Below we give the volumes per atom for 17 crystals of three elements, as calculated with SevenNet-l3i5 in SevenNet. We obtain the mean atomic mass from the chemical formula, not from the calculations.

| crystal | volume per atom (Å³) | mean atomic mass (u) |
|---|---|---|
| NbSi3C4 (P3m1) | 11.361 | 28.2 |
| NbCrO4 (I-4m2) | 12.602 | 34.8 |
| Ti2MoN3 (Immm) | 9.794 | 39.0 |
| YOF (R-3m) | 13.562 | 41.3 |
| Cd2SiO4 (spinel) | 12.243 | 45.3 |
| TaVSi4 (Amm2) | 13.985 | 57.4 |
| Ni3PtSi4 (Pm) | 12.935 | 60.4 |
| TaFeS4 (Cmmm) | 17.589 | 60.8 |
| AlNiAg (R3m) | 15.313 | 64.5 |
| Hf3SnO8 (Immm) | 12.714 | 65.2 |
| In8PN7 (Cm) | 17.166 | 65.5 |
| CuSbSe2 (R3m) | 26.857 | 85.8 |
| RbCd4As3 (R-3m) | 28.423 | 95.0 |
| Zn2CuAu (Heusler) | 14.775 | 97.8 |
| Zn2AgAu (Heusler) | 16.181 | 108.9 |
| KNdTe2 (R-3m) | 38.206 | 109.6 |
| Al2Pt9Ge (P-3m1) | 15.251 | 156.9 |

The table spans volume per atom values between 9.794 Å³, for Ti2MoN3, and 38.206 Å³, for KNdTe2. The mean atomic mass and the volume per atom follow a common trend: where the mean atomic mass is higher, the volume per atom is usually larger too. Compared with TaFeS4, Zn2CuAu has a higher mean atomic mass (97.8 u against 60.8 u), yet a smaller volume per atom (14.775 Å³ against 17.589 Å³), contrary to the trend. Zn2AgAu and KNdTe2 have nearly the same mean atomic mass (108.9 u and 109.6 u) but clearly different volume per atom (16.181 Å³ and 38.206 Å³).